## Crystals of four elements compared by Poisson's ratio, maximum zone-centre phonon frequency without LO shift and transverse speed of sound

We report here the Poisson's ratio, maximum zone-centre phonon frequency without LO shift and transverse speed of sound of 10 crystals of four elements. Each value comes from a MACE-MPA-0+D3(BJ) calculation run in MACE.

| crystal | Poisson's ratio | max. phonon at Γ, no LO shift (cm⁻¹) | transverse speed of sound (km/s) |
|---|---|---|---|
| LaNbSi2O8 (I-4m2) | 0.3480 | 1006 | 3.520 |
| Al2B3PN4 (Imm2) | 0.2693 | 913 | 5.935 |
| BaTaSbO6 (F-43m) | 0.2395 | 841 | 3.976 |
| LaYTa2O8 (C2) | 0.3037 | 783 | 2.963 |
| ScZnAlO4 (R3m) | 0.4192 | 751 | 2.523 |
| Al2GaInO6 (R3) | 0.2794 | 693 | 4.285 |
| ScAlGaN3 (P3m1) | 0.2779 | 689 | 4.852 |
| Al3BP2N2 (P-4m2) | 0.2728 | 640 | 4.918 |
| Sc4AlInN6 (C2/m) | 0.2267 | 639 | 5.320 |
| AlGa2InS6 (Cm) | 0.3103 | 371 | 2.835 |

No clear connection between the Poisson's ratio and the maximum zone-centre phonon frequency without LO shift can be seen in these data. The Poisson's ratio is almost equal for Al2B3PN4 (0.2693) and Al3BP2N2 (0.2728), whereas the maximum zone-centre phonon frequency without LO shift is 913 cm⁻¹ for the former and 640 cm⁻¹ for the latter.